Films with (010) faces and their surface energy, density of states near the Fermi level and work function

The surface energy, density of states near the Fermi level and work function of 6 films with (010) faces were computed with LDA in VASP 6.6.1. The table collects the results.

\begin{tabular}{lrrrrr}
\hline
crystal & crystal structure & film & surface energy (J/m²) & DOS within 0.2 eV of the Fermi level (states/eV per atom) & work function (eV) \\
\hline
NiPtSi2(010) & Pmc2\_1 & 22.9 Å & 2.438 & 0.37 & 4.976 \\
RbKRe4As4(010) & C2/m & 4.0 Å & 1.374 & 0.99 & 4.332 \\
TaSiGe(010) & Fdd2 & 8.7 Å & 2.210 & 0.81 & 4.622 \\
TaNbW2O8(010) & Cmmm & 10.4 Å & 1.682 & 0.48 & 5.058 \\
Ta2AsP(010) & Imm2 & 8.4 Å & 3.008 & 0.64 & 4.939 \\
Ni2SiGe(010) & P2\_1/m & 8.4 Å & 2.041 & 0.39 & 5.006 \\
\hline
\end{tabular}

RbKRe4As4(010) has the highest density of states near the Fermi level, at 0.99 states/eV per atom, and NiPtSi2(010) the lowest, at 0.37 states/eV per atom. In general, a higher density of states near the Fermi level goes with a smaller work function, with some exceptions. TaNbW2O8(010) and NiPtSi2(010) go against this tendency. The density of states near the Fermi level of TaNbW2O8(010) is higher (0.48 states/eV per atom against 0.37 states/eV per atom), yet its work function is larger (5.058 eV against 4.976 eV).